Calculated elastic constant C11 and elastic constant C33 of crystals of space group R-3m that contain platinum

The table lists the elastic constant C11 and elastic constant C33 of 17 crystals of space group R-3m that contain platinum, all calculated with PET-OMat-S in UPET.

```
crystal,C11 (GPa),C33 (GPa)
Ni4Pt,365.37,362
Al2Co5Pt,305.37,347
Ti3Co4Pt,288.41,283
Fe5Co3Pt2,253.51,288
GdMg2Pt9,252.74,290
Fe4Ni2Pt,246.68,312
MgPtO2,210.91,253
LaPt2Si,188.06,153
CoPt3Si8,186.09,204
Ag4Pt,181.73,169
Pt4GeS5,160.35,123
Pt4GeSe5,152.14,114
Co3PtSnS2,150.73,211
AlGaPt,150.01,148
Pt4GeTe5,134.90,110
Al4CdPt,126.21,119
Cu5Pt,121.74,123
```

Of all entries, Ni4Pt shows the highest elastic constant C11 (365.37 GPa), while Cu5Pt shows the lowest (121.74 GPa). As a rule, the crystals with the higher elastic constant C11 also show the higher elastic constant C33. One exception involves Ti3Co4Pt and Fe4Ni2Pt. Although Ti3Co4Pt has the higher elastic constant C11, with 288.41 GPa against 246.68 GPa, its elastic constant C33 of 283 GPa is lower than that of Fe4Ni2Pt, 312 GPa. A further exception involves LaPt2Si and Co3PtSnS2. The elastic constant C11 of LaPt2Si is higher than that of Co3PtSnS2 (188.06 GPa versus 150.73 GPa), but the elastic constant C33 of LaPt2Si, at 153 GPa, is lower than the 211 GPa of Co3PtSnS2. Down one group of the periodic table, with only one element changing, the elastic constant C11 falls at each step: Pt4GeS5 160.35 GPa, Pt4GeSe5 152.14 GPa, Pt4GeTe5 134.90 GPa. The 3 crystals that contain germanium have a mean elastic constant C11 of 149.13 GPa, the others one of 216.25 GPa.